# Films that contain copper, calculated surface energy and mean nearest-neighbour distance

Below are surface energy and mean nearest-neighbour distance of 12 films that contain copper. All values were calculated in UPET with PET-OMat-S.

\begin{tabular}{lrrrr}
\hline
crystal & crystal structure & film & surface energy (J/m²) & mean nearest-neighbour distance (Å) \\
\hline
Cu5W(10-10) & P6\_322 & 7.8 Å & 2.08 & 2.494 \\
AlNiCu(010) & Cm & 6.8 Å & 1.78 & 2.442 \\
CoCu(001) & P2/m & 18.2 Å & 1.75 & 2.443 \\
Al2NiCu(010) & Cm & 8.7 Å & 1.72 & 2.452 \\
Al3NiCu2(10-10) & P-3m1 & 3.6 Å & 1.47 & 2.470 \\
TiAl2Cu(100) & Imm2 & 6.8 Å & 1.47 & 2.623 \\
AlCuAg(010) & Imm2 & 4.8 Å & 1.23 & 2.587 \\
Al2CuAg2(001) & C2/m & 13.9 Å & 0.96 & 2.689 \\
InCu2Sb(11-20) & P-6m2 & 12.6 Å & 0.77 & 2.604 \\
CoCuSn4(101) & P4/mmm & 3.6 Å & 0.56 & 2.656 \\
Cu3SbTe4(100) & I-42m & 9.0 Å & 0.42 & 2.577 \\
NiCuTe2(10-10) & P-3m1 & 10.8 Å & 0.35 & 2.607 \\
\hline
\end{tabular}

Cu5W(10-10) has the highest surface energy (2.08 J/m²), NiCuTe2(10-10) the lowest surface energy (0.35 J/m²). On the whole, the surface energy is lower where the mean nearest-neighbour distance is larger. TiAl2Cu(100) is an exception: its mean nearest-neighbour distance is larger than that of Cu3SbTe4(100) (2.623 Å against 2.577 Å), yet its surface energy is higher (1.47 J/m² against 0.42 J/m²).